## Single layers: calculated electron affinity and net spin moment per atom

I ran rev-vdW-DF2 calculations in VASP for 18 single layers, and the table below gives the electron affinity and net spin moment per atom that came out of them.

```
crystal    electron affinity (eV)  net moment per atom (μB)
V2NiO6                        5.6                     0.222
NiH2O2                        1.9                     0.400
MnCdCl4                       4.7                     0.833
CoBr2                         6.0                     1.000
MnCl2                         4.9                     1.667
NiI2                          5.1                     0.667
Ag2ReCl6                      5.7                     0.333
CrAgP2Se6                     4.7                     0.300
Na2ReI6                       5.3                     0.333
NiPO3                         6.6                     0.400
CrSiTe3                       4.7                     0.600
MnBi2Te4                      4.3                     0.714
CrPSe4                        5.3                     0.500
CoAs2PCl2                     5.0                     0.167
MnH2O2                        2.1                     1.000
MnBi2S4                       4.9                     0.714
CrSBr                         5.5                     1.000
TiCrCl6                       5.3                     0.500
```

In this set of crystals, knowing the net spin moment per atom tells you little about the electron affinity.